# Transverse speed of sound and volume per atom of crystals that contain aluminium

Calculation setup: LDA, code VASP. The table gives transverse speed of sound and volume per atom for 9 crystals that contain aluminium.

```
crystal	transverse speed of sound (km/s)	volume per atom (Å³)
YScAlN3 (P3m1)	5.06	11.0
Cs2NaAlF6 (Fm-3m)	2.23	14.7
AlCuO2 (P6_3/mmc)	4.08	9.7
ScAlO3 (R32)	5.24	9.8
NaAlGe (half-Heusler)	3.32	20.3
La2YAlO6 (R-3)	2.69	12.6
AlInO3 (R3c)	4.13	10.0
YAlO3 (R-3)	3.83	10.9
AlNi4Ge3 (Im-3m)	2.02	12.0
```

Sorting by volume per atom roughly reverses the order by transverse speed of sound, with a larger volume per atom usually meaning a lower transverse speed of sound. NaAlGe goes against this: its volume per atom is larger than that of AlNi4Ge3 (20.3 Å³ against 12.0 Å³), yet its transverse speed of sound is higher (3.32 km/s against 2.02 km/s). Of all entries, ScAlO3 has the highest transverse speed of sound, at 5.24 km/s. AlNi4Ge3 has the lowest, at 2.02 km/s.